The table lists the calculated electron affinity, ionisation energy and band gap of 12 films that contain sulfur, obtained with HSE06@PBE in GPAW. All structures are those obtained by prior relaxation with r2SCAN.

```json
[
  {"crystal": "Rb2S(111)", "crystal structure": "antifluorite", "film": "9.0 Å", "electron affinity (eV)": 1.0, "ionisation energy (eV)": 3.652, "band gap (eV)": 2.625},
  {"crystal": "LaSO(110)", "crystal structure": "Cmce", "film": "5.4 Å", "electron affinity (eV)": 1.4, "ionisation energy (eV)": 4.657, "band gap (eV)": 3.243},
  {"crystal": "NaS(11-20)", "crystal structure": "P6_3/mmc", "film": "11.2 Å", "electron affinity (eV)": 2.5, "ionisation energy (eV)": 4.790, "band gap (eV)": 2.287},
  {"crystal": "Cs2S3(100)", "crystal structure": "Cmc2_1", "film": "11.4 Å", "electron affinity (eV)": 2.3, "ionisation energy (eV)": 4.800, "band gap (eV)": 2.501},
  {"crystal": "CdPbSeS(11-20)", "crystal structure": "R3m", "film": "8.1 Å", "electron affinity (eV)": 3.1, "ionisation energy (eV)": 5.276, "band gap (eV)": 2.186},
  {"crystal": "Li2S(110)", "crystal structure": "antifluorite", "film": "4.0 Å", "electron affinity (eV)": 1.6, "ionisation energy (eV)": 5.948, "band gap (eV)": 4.340},
  {"crystal": "KYS2(11-20)", "crystal structure": "R-3m", "film": "4.1 Å", "electron affinity (eV)": 1.9, "ionisation energy (eV)": 6.016, "band gap (eV)": 4.091},
  {"crystal": "Cd2SeS(10-10)", "crystal structure": "P6_3mc", "film": "11.0 Å", "electron affinity (eV)": 4.6, "ionisation energy (eV)": 6.200, "band gap (eV)": 1.650},
  {"crystal": "ZrSeS(110)", "crystal structure": "Imma", "film": "10.7 Å", "electron affinity (eV)": 4.7, "ionisation energy (eV)": 6.272, "band gap (eV)": 1.577},
  {"crystal": "InTlS2(100)", "crystal structure": "I4/mcm", "film": "15.5 Å", "electron affinity (eV)": 4.7, "ionisation energy (eV)": 6.328, "band gap (eV)": 1.611},
  {"crystal": "InAgS2(010)", "crystal structure": "Pna2_1", "film": "16.3 Å", "electron affinity (eV)": 4.6, "ionisation energy (eV)": 6.548, "band gap (eV)": 1.926},
  {"crystal": "AgGaS2(110)", "crystal structure": "I-42d", "film": "6.1 Å", "electron affinity (eV)": 3.7, "ionisation energy (eV)": 6.760, "band gap (eV)": 3.038}
]
```

A larger band gap tends to go with a smaller electron affinity. Although the band gap of KYS2(11-20) is larger than that of Rb2S(111) (4.091 eV against 2.625 eV), its electron affinity is larger (1.9 eV against 1.0 eV).